**Table of transverse speed of sound and Poisson's ratio for crystals that contain magnesium**

The table below lists the transverse speed of sound and Poisson's ratio of 8 crystals that contain magnesium, as calculated with SevenNet-l3i5+D3(BJ) in SevenNet.

```
crystal      structure  transverse speed of sound (km/s)  Poisson's ratio
Mg4Si3GeN8          P1                               5.3             0.26
Mg2ZnO3         P2_1/m                               4.3             0.27
MgHfTiO5          C2/m                               3.4             0.32
MgZnCdO3        P2_1/m                               3.0             0.33
MgZn3F8           Immm                               2.9             0.34
MgHf2CdO6           R3                               2.7             0.33
MgHgS2            P3m1                               1.7             0.38
MgCd3Te2Se2       P3m1                               1.5             0.38
```

Mg4Si3GeN8 shows the highest transverse speed of sound in the table (5.3 km/s), while the lowest belongs to MgCd3Te2Se2 (1.5 km/s). In general, a higher transverse speed of sound goes together with a lower Poisson's ratio. MgZn3F8 and MgHf2CdO6 form an exception: with transverse speed of sound values of 2.9 km/s and 2.7 km/s, the Poisson's ratio of MgZn3F8 (0.34) is higher than that of MgHf2CdO6 (0.33). Averaged over the 3 crystals that contain cadmium, the transverse speed of sound is 2.4 km/s. For the remaining crystals the mean is 3.5 km/s.